Calculated density of states near the Fermi level and work function for films with (0001) faces

For 15 films with (0001) faces we calculated density of states near the Fermi level and work function with PBE, using GPAW, and collected the results in the table. The geometries were taken from an earlier relaxation with PBEsol.

```
crystal,crystal structure,film,DOS within 0.2 eV of the Fermi level (states/eV per atom),work function (eV)
CuPd(0001),–,"8 Å, Pd at the surface",0.407,5.27
CoNi(0001),–,"8 Å, Ni at the surface",1.047,4.93
HfCu2P2(0001),P-3m1,12.1 Å,0.166,4.44
Cu(0001),hcp,10.3 Å,0.291,4.42
Zr3N2(0001),R-3c,10.4 Å,0.743,4.42
Fe3Ge(0001),P6_3/mmc,4.2 Å,1.015,4.33
TaGe2(0001),P6_222,4.5 Å,0.543,4.33
Sb(0001),R-3m,18.4 Å,0.099,4.26
VSi2(0001),P6_222,6.3 Å,1.058,4.14
TiW2(0001),CdI2 type,16.5 Å,1.001,4.04
TiAg(0001),–,"9 Å, Ag at the surface",1.072,3.88
Sc(0001),hcp,7.6 Å,2.583,3.50
Ti11Nb2(0001),–,"12 Å, Nb at the surface",1.009,3.37
Y(0001),–,"11 Å, Y at the surface",2.459,3.27
Zr2Ta3(0001),R-3m,14.6 Å,1.511,3.05
```

Sc(0001) tops the table in density of states near the Fermi level with 2.583 states/eV per atom, while Sb(0001) comes last with 0.099 states/eV per atom. In most pairs, the crystal with the larger work function has the lower density of states near the Fermi level.

Compare CoNi(0001) with Sb(0001). With 4.93 eV, CoNi(0001) has a larger work function than Sb(0001) (4.26 eV), and still its density of states near the Fermi level of 1.047 states/eV per atom is higher than that of Sb(0001), which is 0.099 states/eV per atom. Another case that does not fit is VSi2(0001) compared with Ti11Nb2(0001). With 4.14 eV, VSi2(0001) has a larger work function than Ti11Nb2(0001) with 3.37 eV, and still the density of states near the Fermi level of VSi2(0001) (1.058 states/eV per atom) is higher than that of Ti11Nb2(0001) (1.009 states/eV per atom). Of the crystals in the table, 3 contain copper. Their mean density of states near the Fermi level is 0.288 states/eV per atom, and that of the others is 1.178 states/eV per atom.